### Table of minimum direct gaps for crystals that contain calcium

Below you find the minimum direct gaps for 10 crystals that contain calcium. The numbers are calculated values. We used HSE06@PBE in GPAW. The crystal structures were relaxed beforehand with a different method, PBE+D3(BJ). Unlike the other columns, the mean atomic mass depends only on the formula.

| crystal | mean atomic mass (u) | minimum direct gap (eV) |
|---|---|---|
| K2CaH2Cl2 (P4/mmm) | 27 | 4.83 |
| CaPb2I6 (P3m1) | 135 | 2.98 |
| Ca4BiI5 (I4/mmm) | 100 | 2.55 |
| Ca2I3Br (P3m1) | 90 | 5.26 |
| Ca4PI5 (I4/mmm) | 83 | 2.99 |
| CaH2O2 (P-3m1) | 15 | 6.01 |
| Ca2CdSnCl8 (P4mm) | 50 | 3.49 |
| Ca4AsI5 (I4/mmm) | 87 | 2.89 |
| Ca4SbI5 (I4/mmm) | 92 | 2.65 |
| CaMgCl4 (P2/m) | 34 | 6.42 |

Of all crystals here, CaMgCl4 has the largest minimum direct gap: 6.42 eV. Ca4BiI5 has the smallest minimum direct gap: 2.55 eV. Compare the mean atomic mass with the minimum direct gap. On the whole, a higher mean atomic mass comes with a smaller minimum direct gap.

Take CaPb2I6 and Ca4SbI5. The mean atomic mass of CaPb2I6 is higher, 135 u against 92 u. But its minimum direct gap is larger, 2.98 eV against 2.65 eV. The mean minimum direct gap is 3.22 eV for the 6 crystals that contain iodine. It is 5.19 eV for all the others.